## Longitudinal speed of sound and lattice parameter a for a set of crystals with the antifluorite structure

The table below lists the longitudinal speed of sound and lattice parameter a of 13 crystals with the antifluorite structure, all calculated with PET-OMAD-S in UPET.

```
crystal,longitudinal speed of sound (km/s),a (Å)
Na2S,5.13,6.507
Al2Au,4.41,6.005
Li2O,9.10,4.579
Al2Pd,5.90,5.890
Mg2Ge,5.53,6.359
K2Pt,2.56,7.480
Ru2P,5.76,5.481
K2O,4.38,6.332
Cd2Si,3.60,6.363
Mg2Si,7.26,6.322
Ca2Ge,4.49,7.112
Mg2Sn,4.53,6.738
K2S,4.25,7.334
```

For the longitudinal speed of sound, the extremes are Li2O (9.10 km/s) and K2Pt (2.56 km/s), the former being the highest and the latter the lowest. There is a tendency, rather than a strict rule, for a larger lattice parameter a to accompany a lower longitudinal speed of sound.

Compare Na2S with Al2Au. The lattice parameter a is 6.507 Å for Na2S and 6.005 Å for Al2Au, so Na2S has the larger lattice parameter a, but its longitudinal speed of sound is higher: 5.13 km/s against 4.41 km/s. Compare also Ca2Ge with Cd2Si. Of the two, Ca2Ge has the larger lattice parameter a, 7.112 Å as opposed to 6.363 Å, and yet the higher longitudinal speed of sound, 4.49 km/s as opposed to 3.60 km/s. Compare K2O and Mg2Si: their lattice parameters a are almost equal, at 6.332 Å and 6.322 Å, whereas their longitudinal speeds of sound differ markedly, at 4.38 km/s and 7.26 km/s. Down the group, the longitudinal speed of sound falls steadily: Mg2Si 7.26 km/s, Mg2Ge 5.53 km/s, Mg2Sn 4.53 km/s. The mean longitudinal speed of sound is 3.73 km/s among the 3 crystals that contain potassium and 5.57 km/s among those that do not.